**Computed shear modulus, formation energy, elastic constant C12 and elastic constant C44 for crystals that contain tin**

We report here the shear modulus, formation energy, elastic constant C12 and elastic constant C44 of 6 crystals that contain tin, each calculated with PBEsol in VASP.

```
crystal           shear modulus (GPa)  formation energy (eV/atom)  C12 (GPa)  C44 (GPa)
MgSnSeC (R3m)                      16                      0.3997      45.19          7
ZnCdNiSn (P3m1)                    21                     −0.0442      54.86         21
LiAgSnN2 (P-4m2)                   41                      0.2339      82.68         24
AgPdSnSb (P3m1)                    26                     −0.2645      86.47         34
Sn2SeS (R-3m)                      33                     −0.4500      30.18         52
Fe3SnC (Pm-3m)                    154                     −0.0739     132.27        132
```

- Across the table, formation energy and elastic constant C44 broadly move in opposite directions.
- For LiAgSnN2 and ZnCdNiSn, the trend does not hold: the formation energy is 0.2339 eV/atom for LiAgSnN2 and −0.0442 eV/atom for ZnCdNiSn, whereas the elastic constant C44 is 24 GPa and 21 GPa, respectively, so the elastic constant C44 of LiAgSnN2 is higher.
- MgSnSeC shows the highest formation energy in the set, 0.3997 eV/atom, and Sn2SeS the lowest, −0.4500 eV/atom.